For 12 crystals of three elements, volume per atom and density were calculated with PBE+U+D3(BJ) in the unnamed code, and the table gives the results. The mean atomic masses are fixed by the formulas and were not calculated.

| crystal | volume per atom (Å³) | density (g/cm³) | mean atomic mass (u) |
|---|---|---|---|
| Cd2TeSe (P-4m2) | 31.49 | 5.69 | 107.8 |
| Zn4Te3S (P-43m) | 25.97 | 5.41 | 84.5 |
| Zn2TeS (P-4m2) | 23.74 | 5.08 | 72.6 |
| Zn4TeS3 (P-43m) | 21.62 | 4.66 | 60.7 |
| WMoSe4 (P-6m2) | 19.77 | 8.34 | 99.3 |
| Mg5ZnSe6 (P4/mmm) | 19.73 | 4.63 | 55.1 |
| WMoS4 (P-6m2) | 17.36 | 6.50 | 68.0 |
| Hf3TiO8 (Immm) | 12.15 | 8.10 | 59.3 |
| HfTiO4 (I4_1md) | 11.63 | 6.91 | 48.4 |
| WMoO4 (P-6m2) | 11.52 | 8.26 | 57.3 |
| HfTi3O8 (Immm) | 11.09 | 5.62 | 37.5 |
| Zr3TiO8 (Pmm2) | 11.00 | 5.65 | 37.5 |

Crystals with a higher mean atomic mass mostly have a larger volume per atom as well. WMoSe4 and Zn2TeS go against this tendency. The mean atomic mass of WMoSe4 is 99.3 u and that of Zn2TeS is 72.6 u, but the volume per atom of WMoSe4, 19.77 Å³, is smaller than that of Zn2TeS, 23.74 Å³. The volume per atom rises at every step of WMoO4 11.52 Å³, WMoS4 17.36 Å³, WMoSe4 19.77 Å³, where a single element is replaced by the next one down its group.